Calculated density, mean nearest-neighbour distance and density of states near the Fermi level for 19 crystals of three elements follow. Method: PBE+D3(BJ), program: VASP 6.6.1.

```
crystal   structure  density (g/cm³)  mean nearest-neighbour distance (Å)  DOS within 0.2 eV of the Fermi level (states/eV per atom)
HgPbO2         Pmma           11.245                                2.372                                                      0.217
TaWO4         P-6m2            9.901                                2.066                                                      0.494
NbWO4            Cm            7.894                                2.039                                                      0.341
LiAg2Sb     Heusler            7.860                                2.870                                                      0.117
Ta2SnSe6       C2/m            7.731                                2.636                                                      0.335
Hf2SnTe6      P-3m1            7.723                                2.898                                                      0.334
TaSbSe4       P-6m2            7.344                                2.701                                                      0.635
TaGaSe4        P2/m            6.995                                2.558                                                      0.301
CdSn3O4        Amm2            6.428                                2.192                                                      0.057
NbPI           P3m1            6.354                                2.606                                                      0.988
GaIn2Te4       P3m1            5.768                                2.787                                                      0.473
Zn2BiBr        P3m1            5.708                                2.681                                                      0.180
VAsF           P3m1            5.676                                2.248                                                      0.614
CdSnTe2       P-6m2            5.419                                2.873                                                      0.268
HgPbF6       P4/mmm            5.043                                2.139                                                      0.134
Zn2SbBr         R3m            4.818                                2.601                                                      0.142
NbFeS4        P-6m2            4.482                                2.365                                                      0.671
NbAsS4           Cm            4.096                                2.389                                                      0.159
Al4SnC2         R3m            3.924                                2.142                                                      0.221
```

Within these crystals, density says little about density of states near the Fermi level.